Crystals of two elements: density, volume per atom, formation energy and density of states near the Fermi level

For 9 crystals of two elements, this entry gives density, volume per atom, formation energy and density of states near the Fermi level as obtained from PBEsol calculations in VASP.

```
crystal              density (g/cm³)  volume per atom (Å³)  formation energy (eV/atom)  DOS within 0.2 eV of the Fermi level (states/eV per atom)
SrLi2 (cubic Laves)             1.80                31.279                      0.0048                                                      0.999
Al5Cu (Cmmm)                    3.61                15.221                     -0.0339                                                      0.369
LuMg2 (cubic Laves)             5.10                24.248                     -0.0174                                                      0.935
V5Si (Cmmm)                     6.13                12.770                     -0.2755                                                      0.963
Mn2P (P-62m)                    7.00                11.134                     -0.5905                                                      0.884
HfIn (Pnma)                    11.13                21.887                     -0.0480                                                      0.600
WMo2 (CdI2 type)               13.43                15.487                     -0.0023                                                      0.552
Ta4C3 (R-3m)                   14.84                12.150                     -0.6561                                                      0.304
Au2Bi (P6_3/mmc)               15.73                21.212                      0.1223                                                      0.357
```

In most cases, a crystal whose density is higher has a lower density of states near the Fermi level. Mn2P runs against this tendency: its density of 7.00 g/cm³ is higher than that of Al5Cu (3.61 g/cm³), yet its density of states near the Fermi level, 0.884 states/eV per atom, is higher than the 0.369 states/eV per atom of Al5Cu.